For 9 crystals of space group I-4m2 that contain antimony, density, mean nearest-neighbour distance and maximum atomic spin moment were calculated with PBE in VASP 6.6.1 and are tabulated below.

```
crystal     density (g/cm³)  mean nearest-neighbour distance (Å)  max. spin moment of an atom (μB)
MnPdSb                 7.75                                2.701                              4.00
MnNiSb                 7.50                                2.567                              3.75
Ba2MnReSb4             7.08                                3.002                              3.27
FeSbO4                 5.23                                2.001                              3.77
MnCuSb                 7.06                                2.638                              3.94
CaFeCoSb2              6.40                                2.683                              1.70
MnAuSb                 9.31                                2.787                              4.11
Sr2MnReSb4             6.97                                2.957                              3.23
MnPtSb                10.11                                2.707                              3.96
```

The maximum atomic spin moment ranges from 1.70 μB for CaFeCoSb2 to 4.11 μB for MnAuSb. Where the density is higher, the maximum atomic spin moment is usually larger too.

One departure: MnNiSb exceeds MnCuSb in density (7.50 g/cm³ against 7.06 g/cm³), while its maximum atomic spin moment of 3.75 μB is smaller than the 3.94 μB of MnCuSb. A further exception is Ba2MnReSb4: its density is higher than that of FeSbO4 (7.08 g/cm³ vs. 5.23 g/cm³), yet its maximum atomic spin moment is smaller (3.27 μB vs. 3.77 μB). Down the group, the maximum atomic spin moment shows no steady trend: MnNiSb 3.75 μB, MnPdSb 4.00 μB, MnPtSb 3.96 μB.